The following table contains the maximum zone-centre phonon frequency without LO shift and elastic constant C11 of 12 crystals of space group I-42d. All values are calculated, using PET-MAD-S 1.6 in UPET.

```
crystal  max. phonon at Γ, no LO shift (cm⁻¹)  C11 (GPa)
ScCuTe2                                   236       56.1
In2AsP                                    314       82.9
YCuS2                                     320       69.5
LiGaSe2                                   339       52.5
AgGaS2                                    345       84.1
GeSnP2                                    352       91.3
GePbP2                                    371      111.0
CdSiAs2                                   380       98.7
CuBiN2                                    494      128.6
CuSbN2                                    639      163.1
CuAsN2                                    746      222.3
Zr2SiN4                                   839      270.4
```

Of the crystals in the table, Zr2SiN4 has the highest maximum zone-centre phonon frequency without LO shift (839 cm⁻¹) and ScCuTe2 the lowest (236 cm⁻¹). In most cases, a crystal with a higher maximum zone-centre phonon frequency without LO shift also has a higher elastic constant C11. The tendency does not hold for LiGaSe2 and In2AsP. Although the maximum zone-centre phonon frequency without LO shift of LiGaSe2 is higher (339 cm⁻¹, compared with 314 cm⁻¹), its elastic constant C11 of 52.5 GPa is lower than the 82.9 GPa of In2AsP. Along CuAsN2 746 cm⁻¹, CuSbN2 639 cm⁻¹, CuBiN2 494 cm⁻¹, where a single element moves down its group, each step brings a smaller value of the maximum zone-centre phonon frequency without LO shift. Averaged over the 4 crystals that contain nitrogen, the maximum zone-centre phonon frequency without LO shift is 680 cm⁻¹. For the others the average is 332 cm⁻¹.